The table below lists the mean nearest-neighbour distance, band gap and formation energy of 21 crystals that contain aluminium, all calculated with revTPSS in VASP.

```
crystal              mean nearest-neighbour distance (Å)  band gap (eV)  formation energy (eV/atom)
Cs2AlAgH6 (Fm-3m)                                  2.096           0.33                      -0.096
AlGa4As5 (I-4)                                     2.456           0.96                      -0.339
NbAl3 (I4/mmm)                                     2.741           0.00                      -0.355
Cr2AlC (P6_3/mmc)                                  2.121           0.00                      -0.193
LaYAl2O6 (P-3m1)                                   1.951           3.44                      -3.175
Mg2TaAlO6 (P4/mmm)                                 1.990           1.76                      -2.508
NbAl12 (Im-3)                                      2.755           0.00                      -0.065
Al4Pt (Ccce)                                       2.532           0.00                      -0.311
AlGaCo2 (P4/mmm)                                   2.448           0.00                      -0.497
Nb2AlC (P6_3/mmc)                                  2.347           0.00                      -0.624
LaScAl2O6 (P-3m1)                                  1.938           3.52                      -3.123
AlN (wurtzite)                                     1.894           4.11                      -1.446
AlGaInAs3 (P3m1)                                   2.483           0.27                      -0.285
Y2ScAlN4 (P-42m)                                   2.062           0.81                      -1.350
Al2In2SbAs2P (Pmm2)                                2.512           0.71                      -0.227
Y2Sc3AlN6 (Cm)                                     2.175           0.28                      -1.671
Al3B2As3P2 (Imm2)                                  2.228           0.48                      -0.132
Sc4AlGaN6 (Cmmm)                                   2.136           0.36                      -1.487
AlSb (rock salt)                                   2.845           0.00                       0.038
ScAl2 (P6/mmm)                                     2.721           0.00                      -0.464
AlSb (Cmcm)                                        2.796           0.00                       0.006
```

The formation energy ranges from -3.175 eV/atom for LaYAl2O6 up to 0.038 eV/atom for AlSb (rock salt). A higher formation energy mostly goes with a larger mean nearest-neighbour distance here, although the trend is not strict. Not all crystals follow this pattern. The formation energy is higher for Cs2AlAgH6 (-0.096 eV/atom) than for ScAl2 (-0.464 eV/atom), whereas the mean nearest-neighbour distance of Cs2AlAgH6 (2.096 Å) is smaller than that of ScAl2 (2.721 Å). Al3B2As3P2 and NbAl3 also go against the trend: Al3B2As3P2 has the higher formation energy (-0.132 eV/atom against -0.355 eV/atom), yet its mean nearest-neighbour distance of 2.228 Å is smaller than the 2.741 Å of NbAl3. On average, the formation energy is -2.935 eV/atom for the 3 crystals that contain oxygen and -0.528 eV/atom for the rest.